Density and volume per atom of crystals with the antifluorite structure that contain tellurium

The table lists density and volume per atom for 6 crystals with the antifluorite structure that contain tellurium, calculated with PET-MAD-S 1.6 in UPET 0.3.1. The mean atomic mass is not a calculated result. It follows from the formula.

| crystal | mean atomic mass (u) | density (g/cm³) | volume per atom (Å³) |
|---|---|---|---|
| Na2Te | 57.86 | 3.005 | 31.98 |
| Cs2Te | 131.14 | 3.672 | 59.30 |
| Li2Te | 47.16 | 3.429 | 22.84 |
| Rb2Te | 99.51 | 3.205 | 51.55 |
| Ag2Te | 114.45 | 7.541 | 25.20 |
| K2Te | 68.60 | 2.522 | 45.17 |

A larger volume per atom tends to go with a higher mean atomic mass in this set. K2Te and Ag2Te go against this: K2Te has the larger volume per atom (45.17 Å³ against 25.20 Å³), yet its mean atomic mass is lower, 68.60 u against 114.45 u.